Elastic constant C33 and formation energy of crystals of four elements

Calculations with r2SCAN in the unnamed code give the elastic constant C33 and formation energy for the 7 crystals of four elements in the table below.

| crystal | structure | C33 (GPa) | formation energy (eV/atom) |
|---|---|---|---|
| LaNbSi2O8 | I-4m2 | 449.57 | -3.018 |
| ZnCd5Se3S3 | P3m1 | 96.45 | -0.799 |
| HfTiCO | P4/mmm | 549.17 | -1.809 |
| MgZr2As3Cl | P4/mmm | 195.07 | -1.144 |
| CaInAsSe | R3m | 77.11 | -1.092 |
| HfPtRuSi2 | I-4m2 | 383.39 | -0.833 |
| YScGaN3 | P3m1 | 396.85 | -1.355 |

As a rule of thumb, a higher elastic constant C33 goes with a lower formation energy in this table, with some exceptions. ZnCd5Se3S3 and CaInAsSe go against the tendency. Although the elastic constant C33 of ZnCd5Se3S3 is higher (96.45 GPa versus 77.11 GPa), its formation energy is higher than that of CaInAsSe (-0.799 eV/atom versus -1.092 eV/atom). The formation energy ranges from -3.018 eV/atom for LaNbSi2O8 up to -0.799 eV/atom for ZnCd5Se3S3.